Below are 7 crystals of space group P2_1 that contain oxygen with their minimum optical phonon frequency and lattice parameter a, as calculated in UPET 0.3.1 with PET-OMat-S.

```
crystal  min. optical phonon at Γ (cm⁻¹)  a (Å)
HfNbO4                            123.16  5.122
HfMoO4                            100.71  5.160
WSeO6                              60.42  4.036
WMoO6                              58.35  3.888
SiGeO4                             56.52  5.079
CrWO6                              50.48  3.896
WTeO6                              19.61  3.845
```

The highest minimum optical phonon frequency in the table belongs to HfNbO4 (123.16 cm⁻¹), the lowest minimum optical phonon frequency to WTeO6 (19.61 cm⁻¹). There is a rough trend that the minimum optical phonon frequency is higher where the lattice parameter a is larger. HfMoO4 and HfNbO4 do not follow this. The lattice parameter a of HfMoO4 is larger (5.160 Å versus 5.122 Å), but its minimum optical phonon frequency of 100.71 cm⁻¹ is lower than the 123.16 cm⁻¹ of HfNbO4. The mean minimum optical phonon frequency is 47.22 cm⁻¹ for the 4 crystals that contain tungsten and 93.46 cm⁻¹ for all other crystals in the table. For HfNbO4 and SiGeO4 the lattice parameter a is nearly the same (5.122 Å vs. 5.079 Å), but the minimum optical phonon frequency differs noticeably (123.16 cm⁻¹ vs. 56.52 cm⁻¹).